Table of band gaps for 10 crystals of space group R3m that contain sulfur. The calculations were done in VASP 6.6.1 with r2SCAN. The crystal structures were relaxed beforehand with LDA. The mean atomic mass is not a calculated result. It follows directly from the formula.

\begin{tabular}{lrr}
\hline
crystal & band gap (eV) & mean atomic mass (u) \\
\hline
MgZn4PbS6 & 0.91 & 57 \\
MnCd4S5 & 0.89 & 66 \\
MgZn4S5 & 3.00 & 45 \\
Zn4CdSe2S3 & 1.97 & 63 \\
MgZn4CdS6 & 2.36 & 49 \\
Cd3HgTe3S & 0.79 & 119 \\
MgZn4HgS6 & 1.58 & 57 \\
ZnHgS2 & 0.91 & 83 \\
MgZn3CdS5 & 2.39 & 49 \\
Mg2SeS & 3.53 & 40 \\
\hline
\end{tabular}

Of all crystals in the table, Mg2SeS has the largest band gap (3.53 eV) and Cd3HgTe3S the smallest band gap (0.79 eV). On the whole, crystals with a larger band gap have a lower mean atomic mass, though not every pair follows this. Zn4CdSe2S3 and MgZn4PbS6 don't fit this. The band gap of Zn4CdSe2S3 is larger (1.97 eV vs. 0.91 eV), but its mean atomic mass of 63 u is higher than the 57 u of MgZn4PbS6. The 6 crystals that contain magnesium have a mean band gap of 2.29 eV. For the others the mean is 1.14 eV.